### Table of electron affinity, band gap and ionisation energy for films with (100) faces

The table lists the electron affinity, band gap and ionisation energy of 6 films with (100) faces, calculated with LDA in SIESTA 5.4.2. Before these calculations, all structures had been relaxed with HSE06.

| crystal | crystal structure | film | electron affinity (eV) | band gap (eV) | ionisation energy (eV) |
|---|---|---|---|---|---|
| ScHfTaO6(100) | P4_2nm | 4.8 Å | 4.1 | 3.88 | 7.9 |
| SrO2(100) | Cmcm | 12.9 Å | 1.3 | 2.65 | 3.9 |
| SrCu2SiS4(100) | I-42m | 6.1 Å | 3.4 | 1.62 | 5.0 |
| K2S3(100) | Cmc2_1 | 14.3 Å | 3.3 | 1.28 | 4.6 |
| AlCu2BS4(100) | I-4 | 10.1 Å | 4.8 | 0.83 | 5.6 |
| CdSn4Se5(100) | I4/m | 9.3 Å | 4.1 | 0.50 | 4.6 |

The ionisation energy ranges from 3.9 eV for SrO2(100) to 7.9 eV for ScHfTaO6(100). The ionisation energy generally follows the electron affinity: a larger electron affinity mostly comes with a higher ionisation energy. Compare CdSn4Se5(100) and SrCu2SiS4(100): the electron affinity is 4.1 eV for CdSn4Se5(100) and 3.4 eV for SrCu2SiS4(100), yet the ionisation energy of CdSn4Se5(100), 4.6 eV, is lower than that of SrCu2SiS4(100), 5.0 eV.